**Computed transverse speed of sound and longitudinal speed of sound for a set of crystals of space group P3m1**

The table lists the transverse speed of sound and longitudinal speed of sound of 19 crystals of space group P3m1, calculated with PET-MAD-S 1.6 in UPET.

```
crystal        transverse speed of sound (km/s)  longitudinal speed of sound (km/s)
In3SbP2                                     2.2                                4.19
MgZn2SeS2                                   2.7                                5.14
Si3Ge2Sn                                    3.1                                5.44
Al5GeSn2                                    1.8                                4.22
GaIn2SbAs2                                  2.1                                3.94
TiMo3CN3                                    4.4                                7.62
Mg2PBr                                      2.7                                5.24
InHgPt                                      1.0                                2.97
TaSi2C3                                     4.4                                7.62
MgHg7Se2S6                                  1.4                                3.18
PdPtPbSb                                    1.5                                3.35
HgGeBi2                                     1.0                                2.48
Al3AsP2                                     4.0                                6.91
Si3Ge2SnC2                                  3.6                                6.32
HfMoSi                                      2.4                                4.80
Al2AsP                                      3.8                                6.60
AlGaIn4Sb2As4                               2.2                                4.05
Ge7C                                        3.0                                5.10
BaZn2TeC                                    2.1                                3.91
```

For the 3 entries that contain mercury, the mean longitudinal speed of sound comes to 2.88 km/s. For the rest it is 5.28 km/s. Where the transverse speed of sound is higher, the longitudinal speed of sound is mostly higher too. The trend does not hold for AlGaIn4Sb2As4 against Al5GeSn2. Although AlGaIn4Sb2As4 has a higher transverse speed of sound, 2.2 km/s compared with 1.8 km/s, its longitudinal speed of sound of 4.05 km/s is lower than the 4.22 km/s of Al5GeSn2.